Results for crystals of space group R3: minimum direct gap, Debye temperature and Poisson's ratio

Calculations with PBE in the unnamed plane-wave code yield the minimum direct gap, Debye temperature and Poisson's ratio of the 9 crystals of space group R3 in the table.

| crystal | minimum direct gap (eV) | elastic Debye temperature (K) | Poisson's ratio |
|---|---|---|---|
| LaGaBi2O6 | 2.549 | 280 | 0.33 |
| GaIn2BiO6 | 2.422 | 370 | 0.34 |
| LaScAlBiO6 | 2.831 | 381 | 0.35 |
| Mg2ZrTiS6 | 1.387 | 389 | 0.31 |
| YGaIn2O6 | 2.212 | 432 | 0.33 |
| Sc2AlBiO6 | 2.634 | 484 | 0.32 |
| Al3GaIn4O12 | 2.163 | 562 | 0.28 |
| LaAl2GaO6 | 3.821 | 572 | 0.30 |
| Sc3Al2GaN6 | 2.744 | 587 | 0.32 |

The Poisson's ratio and the Debye temperature tend to move in opposite directions across the table. An exception is LaScAlBiO6: its Poisson's ratio is higher than that of LaGaBi2O6 (0.35 against 0.33), yet its Debye temperature is higher (381 K against 280 K). Sc3Al2GaN6 likewise departs from the trend. With a higher Poisson's ratio than Al3GaIn4O12 (0.32 against 0.28), it has a Debye temperature that is higher, 587 K against 562 K. The 5 crystals that contain aluminium have a mean Debye temperature of 517 K, the others one of 368 K.